# Comparison of transverse speed of sound and elastic constant C13 across crystals that contain nitrogen

Below are the transverse speed of sound and elastic constant C13 of 14 crystals that contain nitrogen. Every value was computed with PET-MAD-S 1.6 using UPET. These results say nothing about whether every crystal here can actually be made. Some are known only from calculations.

```
crystal      structure  transverse speed of sound (km/s)  C13 (GPa)
Co2NCl           P-4m2                             2.392      90.53
AlInSbN           P3m1                             2.398      48.32
Al3SbPN           P3m1                             2.724      54.81
ZrHfN2             R3m                             2.763     133.60
TaVN              P3m1                             2.781     182.70
HfTa2CN2          P3m1                             2.919     177.52
SrLiN         P4_2/mmc                             3.049      30.69
TaNbN           P4/nmm                             3.104     152.03
Al2Ga4As3N3       P3m1                             3.273      73.36
ScGaN2            P3m1                             3.654     115.58
Zr2HfN3          P-3m1                             3.756     147.80
Al2InPN2          P3m1                             3.818      78.39
HfTi2N3         I4/mmm                             4.174      96.36
YScAlN3           P3m1                             4.947      78.94
```

The elastic constant C13 is highest for TaVN and lowest for SrLiN, at 182.70 GPa and 30.69 GPa respectively. Set against each other, the elastic constant C13 and the transverse speed of sound of these crystals show no clear connection.

The elastic constant C13 of Al2InPN2 and of YScAlN3 is nearly identical, at 78.39 GPa and 78.94 GPa, yet the transverse speed of sound is 3.818 km/s for Al2InPN2 and 4.947 km/s for YScAlN3. Averaged over the 3 entries that contain tantalum, the elastic constant C13 comes to 170.75 GPa, against 86.22 GPa for the remaining crystals.